# Computed volume per atom and density for crystals that contain carbon

For 12 crystals that contain carbon, the table gives the volume per atom and density as PBE calculations in VASP yield them. The mean atomic mass in the table follows from the formula and not from the calculations.

\begin{tabular}{lrrrr}
\hline
crystal & structure & volume per atom (Å³) & density (g/cm³) & mean atomic mass (u) \\
\hline
HfC & I4/mmm & 12.55 & 13 & 95 \\
CeC & CsCl type & 14.95 & 8 & 76 \\
TbCu2C & P4/mmm & 15.27 & 8 & 75 \\
Ta2AlC2N & P4/mmm & 12.35 & 10 & 71 \\
Zn3C & Cu3Au type & 12.74 & 7 & 52 \\
Sn3C5 & P6/mmm & 14.81 & 6 & 52 \\
WSi4C & F-43m & 13.04 & 7 & 51 \\
Zr4TiC5 & P-1 & 12.53 & 6 & 47 \\
TiC3 & Fm-3m & 8.90 & 4 & 21 \\
CO2 & P6/mmm & 8.56 & 3 & 15 \\
B3C & Cu3Au type & 6.15 & 3 & 11 \\
LiC & Immm & 11.69 & 1 & 9 \\
\hline
\end{tabular}

Of all entries, TbCu2C shows the largest volume per atom (15.27 Å³), while B3C shows the smallest (6.15 Å³). The table shows a tendency for the mean atomic mass to increase along with the volume per atom. One exception involves Sn3C5 and HfC. Although Sn3C5 has the larger volume per atom, with 14.81 Å³ against 12.55 Å³, its mean atomic mass of 52 u is lower than that of HfC, 95 u. A further exception involves WSi4C and Ta2AlC2N. The volume per atom of WSi4C is larger than that of Ta2AlC2N (13.04 Å³ versus 12.35 Å³), but the mean atomic mass of WSi4C, at 51 u, is lower than the 71 u of Ta2AlC2N.